Collected below are the mean nearest-neighbour distance and density of 10 crystals of two elements, obtained from MACE-MPA-0 calculations carried out with MACE 0.3.16. As for the mean atomic mass, it follows from the formula alone and is not a product of the calculations.

| crystal | structure | mean nearest-neighbour distance (Å) | mean atomic mass (u) | density (g/cm³) |
|---|---|---|---|---|
| Si3C5 | P3m1 | 1.764 | 18.0 | 3.178 |
| AlN | WC type | 2.092 | 20.5 | 3.748 |
| FeSi | NiAs type | 2.319 | 42.0 | 6.321 |
| TiCo | CsCl type | 2.583 | 53.4 | 6.682 |
| Sr2N | R-3m | 2.607 | 63.1 | 3.519 |
| NiGe | P2_13 | 2.477 | 65.7 | 8.402 |
| NiRu | P-3m1 | 2.547 | 79.9 | 10.532 |
| InCu | WC type | 2.760 | 89.2 | 8.011 |
| PbO | NiAs type | 2.630 | 111.6 | 10.218 |
| MnIr3 | P6_3/mmc | 2.678 | 157.9 | 18.767 |

The table shows a general tendency for the mean atomic mass to rise with the density, even if individual crystals depart from it. The tendency is not without exceptions. Thus FeSi has a higher density than Sr2N (6.321 g/cm³ against 3.519 g/cm³), yet its mean atomic mass is lower: 42.0 u compared with 63.1 u. Heavier atoms would by themselves make Sr2N denser than FeSi. The volume per atom, however, is 29.768 Å³ for Sr2N and only 11.024 Å³ for FeSi, and because density is mass over volume per atom, the larger volume gives Sr2N the lower density. The density ranges from 3.178 g/cm³ for Si3C5 to 18.767 g/cm³ for MnIr3.